Calculated minimum direct gap, surface energy, ionisation energy and mean nearest-neighbour distance of films with (010) faces

The data set covers 9 films with (010) faces. For each of them the table gives the minimum direct gap, surface energy, ionisation energy and mean nearest-neighbour distance, calculated with PBEsol in the unnamed plane-wave code.

```
crystal          crystal structure    film  minimum direct gap (eV)  surface energy (J/m²)  ionisation energy (eV)  mean nearest-neighbour distance (Å)
AlGaInP3(010)                 Imm2   5.9 Å                     0.74                   0.90                    5.34                                2.389
PbSO3(010)                  P2_1/m   8.0 Å                     2.57                   0.43                    5.99                                1.736
HfTiO4(010)                     Pc  14.8 Å                     2.98                   1.52                    7.34                                1.889
Cu2SiSe3(010)                   Cc  17.4 Å                     0.70                   0.39                    5.08                                2.308
Mg2CdSeS2(010)              Cmc2_1   3.6 Å                     2.93                   0.40                    6.15                                2.402
Al2GaIn3N6(010)                 Cm   5.0 Å                     0.63                   1.73                    5.08                                1.902
LaTaO4(010)                   P2/c   5.7 Å                     4.32                   0.60                    6.85                                1.962
ScInN2(010)                     Cm   7.1 Å                     1.33                   1.53                    4.55                                2.052
NaCdSb(010)                   Pnma   7.1 Å                     0.53                   0.44                    4.15                                2.941
```

Of all the crystals here, HfTiO4(010) has the highest ionisation energy (7.34 eV) and NaCdSb(010) the lowest ionisation energy (4.15 eV). Most crystals with a higher ionisation energy also come out with a larger minimum direct gap. Against this tendency, the minimum direct gap of Cu2SiSe3(010) (0.70 eV) is smaller than that of ScInN2(010) (1.33 eV), although Cu2SiSe3(010) has a higher ionisation energy (5.08 eV against 4.55 eV). Averaged over the 3 crystals that contain oxygen, the ionisation energy is 6.73 eV. For the rest it is 5.06 eV.